This table summarizes maximum atomic spin moment and gap between filled and empty levels of 6 point defects in crystals that contain beryllium, as computed at the HSE06 level with the unnamed code. The structures used here come from relaxations with r2SCAN.

| crystal | crystal structure | defect | max. spin moment of an atom (μB) | gap between filled and empty levels (eV) |
|---|---|---|---|---|
| BeTeO4 | I-4 | Te vacancy, cell of 29 atoms | 0.31 | 3.182 |
| BeSiN2 | Pna2_1 | Bi-doped, cell of 64 atoms | 0.20 | 1.394 |
| MgBe3O4 | I-42m | Ga-doped, cell of 64 atoms | 0.14 | 1.071 |
| BeSe | zinc blende | Ge-doped, cell of 54 atoms | 0.47 | 0.000 |
| KBe2BO3F2 | R32 | K vacancy, cell of 35 atoms | 0.14 | 0.000 |
| BeS | zinc blende | 6.25% As | 0.17 | 0.000 |

In this set, gap between filled and empty levels and maximum atomic spin moment appear unrelated.